# Crystals of space group I-4: band gap and volume per atom

For 10 crystals of space group I-4, band gap and volume per atom were computed at the PBEsol level using Quantum ESPRESSO and are summarized in the table.

| crystal | band gap (eV) | volume per atom (Å³) |
|---|---|---|
| Mg2SiSnSb4 | 0.7 | 32.086 |
| CdHgSnSe4 | 0.3 | 27.505 |
| AlCdSbS4 | 0.9 | 24.568 |
| GaInCu2Se4 | 0.0 | 22.668 |
| KLaZrSnO6 | 3.8 | 13.446 |
| BaSrHfTiO6 | 2.6 | 12.996 |
| YAlGa2N4 | 2.0 | 12.547 |
| Sc2AlGaN4 | 2.7 | 12.496 |
| Ge5SnN8 | 1.3 | 11.879 |
| MgSi2GeN4 | 0.0 | 11.384 |

The data give no consistent trend linking volume per atom to band gap. Averaged over the 4 crystals that contain nitrogen, the volume per atom is 12.076 Å³. The other crystals average 22.212 Å³.